Calculated with PET-OMAD-S in UPET, the formation energy, density and lattice parameter a of 14 crystals of space group I-4m2 that contain lead are collected in the table below.

| crystal | formation energy (eV/atom) | density (g/cm³) | a (Å) |
|---|---|---|---|
| Cd4PbSeS4 | −0.537 | 5.27 | 4.23 |
| SnPbSeS | −0.487 | 6.95 | 5.94 |
| Cd2PbSe3 | −0.449 | 5.90 | 4.41 |
| CdPb4Se5 | −0.326 | 6.13 | 4.55 |
| ZnPb4Se5 | −0.321 | 6.24 | 4.39 |
| SnPb4Se5 | −0.292 | 7.01 | 5.37 |
| PbBi2Te4 | −0.136 | 7.68 | 6.29 |
| PbSb2Te4 | −0.064 | 6.81 | 6.18 |
| Si4Ge5Pb | 0.103 | 4.93 | 4.00 |
| GaPb | 0.179 | 9.19 | 5.60 |
| GePb2 | 0.277 | 7.75 | 4.58 |
| SiPb | 0.504 | 8.29 | 5.51 |
| Ge2Pb3C | 0.790 | 8.05 | 4.19 |
| Ge3Pb5C2 | 0.861 | 8.24 | 4.13 |

Ge3Pb5C2 has the highest formation energy, 0.861 eV/atom, while Cd4PbSeS4 has the lowest, −0.537 eV/atom. The density and the formation energy mostly rise together across the table.

Compare SnPbSeS with Si4Ge5Pb: the density is 6.95 g/cm³ against 4.93 g/cm³, while the formation energy is −0.487 eV/atom against 0.103 eV/atom, so SnPbSeS has the lower formation energy despite the higher density. Of the crystals listed, 6 contain selenium. Their mean formation energy is −0.402 eV/atom, while that of the others is 0.314 eV/atom.